Computed distance to the site's neighbours and maximum gap near the Fermi level of selected point defects in crystals that contain tellurium

Listed below are the distance to the site's neighbours and maximum gap near the Fermi level of 11 point defects in crystals that contain tellurium. All values were calculated at the LDA level, with SIESTA used throughout.

| crystal | crystal structure | defect | mean distance to neighbours (Å) | max. gap near the Fermi level (eV) |
|---|---|---|---|---|
| GeSb2Te4 | R3m | Se-doped, cell of 28 atoms | 2.83 | 0.20 |
| HgCdTe2 | R3m | Li-doped, cell of 28 atoms | 2.66 | 0.35 |
| ZnGaInTe4 | I-4 | Li-doped, cell of 35 atoms | 2.70 | 0.92 |
| ZnCdTe2 | P-4m2 | 12.5% Bi | 3.02 | 0.96 |
| CdTe | R3m | 6.25% Cl, +1% biaxial strain in the (111) plane | 2.78 | 0.41 |
| W2Te3Se | P3m1 | Sb-doped, cell of 24 atoms | 2.76 | 0.41 |
| W4Te3Se5 | Cm | 10% P | 2.38 | 0.46 |
| WMoTeSe3 | P3m1 | Cr-doped, cell of 24 atoms | 2.47 | 0.36 |
| Mg4TeSe3 | P-43m | As-doped, cell of 32 atoms | 2.59 | 1.59 |
| Zn3Cd2Te5 | I-4m2 | 20% I | 2.93 | 0.49 |
| ZnTe | wurtzite | Ge-doped, cell of 36 atoms | 2.41 | 1.11 |

Among the crystals listed, the distance to the site's neighbours is largest for ZnCdTe2 with 12.5% Bi, at 3.02 Å, and smallest for W4Te3Se5 with 10% P, at 2.38 Å. For the crystals listed, the maximum gap near the Fermi level does not follow the distance to the site's neighbours in any evident way. For the 4 entries that contain cadmium, the distance to the site's neighbours averages 2.85 Å. The remaining entries average 2.59 Å.